For 8 crystals of space group P3m1 that contain oxygen, the minimum direct gaps were calculated with r2SCAN using VASP 6.6.1, and the results are collected in the table below. No calculation was needed for the mean atomic mass, which is obtained from the formula.

```
crystal	mean atomic mass (u)	minimum direct gap (eV)
LiYTeO	60	1.0
La2LuY3O9	58	4.6
LuScO3	54	4.7
LiYSeO	48	2.3
CaZn2CdO4	43	1.2
WSi2GeO8	37	2.7
LiYSO	36	3.0
Mg4SiSnO8	27	3.7
```

In this table there is no clear relation between the mean atomic mass and the minimum direct gap. The minimum direct gap ranges from 1.0 eV for LiYTeO to 4.7 eV for LuScO3. The 3 crystals that contain lithium have a mean minimum direct gap of 2.1 eV, compared with 3.4 eV for the others.